## Distance to the site's neighbours and change in volume per atom of point defects in crystals that contain hafnium

This table collects calculated values for 11 point defects in crystals that contain hafnium. The properties shown are distance to the site's neighbours and change in volume per atom, and every value comes from PBEsol calculations in the unnamed code.

| crystal | crystal structure | defect | mean distance to neighbours (Å) | change in volume (%) |
|---|---|---|---|---|
| ZrHf2N4 | R3m | 12.5% O | 2.21 | -0.365 |
| ZrHf2Ta3N6 | P3m1 | 16.7% Nb | 2.21 | 0.032 |
| HfTa4C5 | R-3m | 20% N | 2.25 | -0.584 |
| Hf3InN4 | Pm-3m | Sc-doped, cell of 64 atoms | 2.29 | -0.082 |
| Hf4TiC5 | R-3m | 5% B | 2.30 | 0.489 |
| Zr2Hf2TiN5 | R3m | Pb-doped, cell of 40 atoms | 2.42 | 2.429 |
| Hf2Ti3C2N3 | R3m | 11.1% Cl | 2.45 | 4.012 |
| Hf4Co7Ge6 | Im-3m | Ni-doped, cell of 34 atoms | 2.48 | 0.428 |
| Hf3Ge2 | P4/mbm | Mo-doped, cell of 30 atoms | 2.71 | -1.270 |
| HfGeSe | P4/nmm | Cl-doped, cell of 48 atoms | 2.83 | -0.156 |
| Zr4Hf | P-6m2 | 25% Y | 3.26 | 1.620 |

We can split the table into two groups. The 5 crystals that contain nitrogen have an average distance to the site's neighbours of 2.32 Å, and the other crystals average 2.64 Å. If we compare the change in volume per atom with the distance to the site's neighbours, no clear pattern appears. Knowing one of them here does not tell us much about the other.